Calculated values of the defect formation energy, maximum gap near the Fermi level and maximum shift of a host atom are given below for 15 point defects in crystals that contain magnesium. They were obtained with r2SCAN+rVV10, using the unnamed plane-wave code.

| crystal | crystal structure | defect | defect formation energy (eV) | max. gap near the Fermi level (eV) | max. shift of a host atom (Å) |
|---|---|---|---|---|---|
| MgMnTeO6 | P312 | Mn interstitial, cell of 28 atoms | -0.2 | 0.89 | 2.07 |
| MgZn2Cd2Te5 | R3m | Te vacancy (next to 1 Mg and 3 Zn), cell of 29 atoms | 3.7 | 1.37 | 0.97 |
| MgZn2Te3 | Imm2 | Te vacancy (next to 2 Mg and 2 Zn), cell of 29 atoms | 3.5 | 1.99 | 0.94 |
| MgO | rock salt | O interstitial, cell of 55 atoms | 8.8 | 5.09 | 0.69 |
| MgPbTeSe | R3m | Mg interstitial, cell of 29 atoms | 1.7 | 0.64 | 0.51 |
| Mg3BN3 | P4/mmm | B vacancy, cell of 55 atoms | 5.3 | 0.66 | 0.28 |
| MgSn2Pb2Se5 | Imm2 | Se vacancy (next to 4 Pb and 2 Sn), cell of 29 atoms | 2.3 | 0.51 | 0.25 |
| MgZn2O3 | Cm | O vacancy (site 4 of 6), cell of 35 atoms | 4.2 | 2.45 | 0.24 |
| MgZn3Cd2O6 | Cm | Cd-on-Zn antisite (site 1 of 3), cell of 36 atoms | 1.1 | 0.82 | 0.20 |
| Mg2SiO4 | spinel | Mg vacancy, cell of 55 atoms | 9.1 | 5.55 | 0.14 |
| Mg2ZnCdO4 | P4/mmm | Cd-on-Zn antisite, cell of 32 atoms | 0.6 | 1.00 | 0.12 |
| RbMgF3 | cubic perovskite | Mg vacancy, cell of 39 atoms | 13.9 | 8.43 | 0.12 |
| Mg2VO3 | Immm | O vacancy (site 2 of 2), cell of 47 atoms | 6.6 | 2.15 | 0.11 |
| KMgF3 | cubic perovskite | K vacancy, cell of 39 atoms | 7.5 | 8.27 | 0.07 |
| Mg6NiO8 | Fm-3m | Ni-on-Mg antisite, cell of 30 atoms | 3.6 | 1.19 | 0.01 |

Of all entries, the defect formation energy of the Mg vacancy in RbMgF3 is the highest, with 13.9 eV. The defect formation energy of the Mn interstitial in MgMnTeO6 is the lowest, with -0.2 eV. In general, a higher defect formation energy is accompanied by a larger maximum gap near the Fermi level, although the relation is not strict. An exception is provided by the B vacancy in Mg3BN3 and the Te vacancy in MgZn2Te3. The defect formation energy is higher for the B vacancy in Mg3BN3, at 5.3 eV compared with 3.5 eV, yet the maximum gap near the Fermi level of the B vacancy in Mg3BN3 is smaller, at 0.66 eV compared with 1.99 eV. Of the crystals listed, 3 contain cadmium. Their mean defect formation energy is 1.8 eV, against 5.5 eV for the others. Energies are given for neutral defects. The pure elements serve as the reservoirs with which atoms are exchanged.